The values in the following table, the transverse speed of sound, shear modulus, elastic constant C12 and maximum zone-centre phonon frequency without LO shift of 16 crystals that contain scandium, were obtained from PBEsol calculations in VASP.

```
crystal            structure  transverse speed of sound (km/s)  shear modulus (GPa)  C12 (GPa)  max. phonon at Γ, no LO shift (cm⁻¹)
ScAlGaN3                I4mm                               5.5                155.7       51.4                                   712
YScN2                 P4/nmm                               5.2                139.0       91.5                                   610
YSc2GaN4              I4/mmm                               4.8                122.5       88.5                                   518
Sc5AlN6                 P31m                               4.4                 70.0      178.2                                   662
KScO2                   R-3m                               4.3                 67.5       64.3                                   520
Sc3Ga2InN6              P3m1                               4.3                112.0      139.3                                   657
Sc3C2Br                P-3m1                               4.1                 71.4       66.5                                   604
Sc2AlGaN4                I-4                               3.7                 56.1      139.5                                   641
YScN2                   P3m1                               3.4                 50.9      150.3                                   547
ScNi2            cubic Laves                               3.2                 69.0      124.6                                   339
LuScNi2Sb2               R3m                               2.9                 69.9       62.6                                   250
ScInO3      cubic perovskite                               2.7                 40.4       78.0                                   688
ScNi2Sn              Heusler                               2.7                 57.7      120.6                                   248
ScAlBi2O6              P-6m2                               2.6                 48.7      135.4                                   792
ScAuO2                  R-3m                               2.3                 43.3       76.8                                   663
Sc2CdSe4                 I-4                               1.4                  8.0       18.8                                   288
```

In this table, the elastic constant C12 and the maximum zone-centre phonon frequency without LO shift show no clear relation to each other. Of the crystals in the table, Sc5AlN6 has the highest elastic constant C12, at 178.2 GPa, while Sc2CdSe4 has the lowest, at 18.8 GPa.